Calculated volume per atom, Poisson's ratio and transverse speed of sound for crystals of space group R-3

The table lists the volume per atom, Poisson's ratio and transverse speed of sound of 10 crystals of space group R-3, all calculated with PET-OMAD-S in UPET 0.3.1.

```
crystal,volume per atom (Å³),Poisson's ratio,transverse speed of sound (km/s)
La2ZnNiS6,19.13,0.3727,2.0
MgTiO3,10.19,0.2789,4.7
Li2TaNbO6,10.57,0.2360,3.9
Ta3Nb3GaPt,16.85,0.3193,2.4
MgSnO3,11.34,0.2807,3.7
LiPF6,11.35,0.1396,2.5
ZrCu2WO6,11.11,0.3456,3.1
SnPb6S7,25.42,0.2943,1.9
MgTiS3,18.69,0.3210,3.2
MgTiSe3,21.64,0.3182,2.3
```

Crystals with a larger volume per atom tend to have a lower transverse speed of sound, though not in every case. The trend fails for MgTiS3 and LiPF6. MgTiS3 leads in volume per atom, 18.69 Å³ to 11.35 Å³, and yet its transverse speed of sound of 3.2 km/s is higher than the 2.5 km/s of LiPF6. Looking at volume per atom, the range runs from 10.19 Å³ for MgTiO3 up to 25.42 Å³ for SnPb6S7.